### Density of states near the Fermi level, density and mean nearest-neighbour distance calculated for crystals of space group P3m1 that contain lead

The density of states near the Fermi level, density and mean nearest-neighbour distance of 12 crystals of space group P3m1 that contain lead, calculated at the r2SCAN level with the unnamed code, are listed in the table.

| crystal | DOS within 0.2 eV of the Fermi level (states/eV per atom) | density (g/cm³) | mean nearest-neighbour distance (Å) |
|---|---|---|---|
| Si2SnPb5 | 0.186 | 7.20 | 2.72 |
| SnPb7 | 0.240 | 7.92 | 2.97 |
| Si2Ge2PbC | 0.220 | 6.07 | 2.24 |
| GePb4C3 | 0.217 | 9.00 | 2.36 |
| GePb3C2 | 0.206 | 8.70 | 2.37 |
| GeSnPb4 | 0.200 | 7.52 | 2.85 |
| Si4Ge2PbC3 | 0.156 | 5.53 | 2.11 |
| SiPb3Se | 0.342 | 7.87 | 2.86 |
| SiPb5C2 | 0.476 | 9.67 | 2.50 |
| GePb2C | 0.309 | 8.28 | 2.43 |
| Ge3Pb2C | 0.184 | 7.31 | 2.32 |
| SiGe2Pb | 0.099 | 6.02 | 2.50 |

- With 9.67 g/cm³, the density of SiPb5C2 is the highest in the set. The lowest density, 5.53 g/cm³, is calculated for Si4Ge2PbC3.
- In most cases, the density of states near the Fermi level is higher where the density is higher.
- An exception is provided by GePb4C3 and SiPb3Se: GePb4C3 has the higher density (9.00 g/cm³ against 7.87 g/cm³), yet its density of states near the Fermi level is lower (0.217 states/eV per atom against 0.342 states/eV per atom).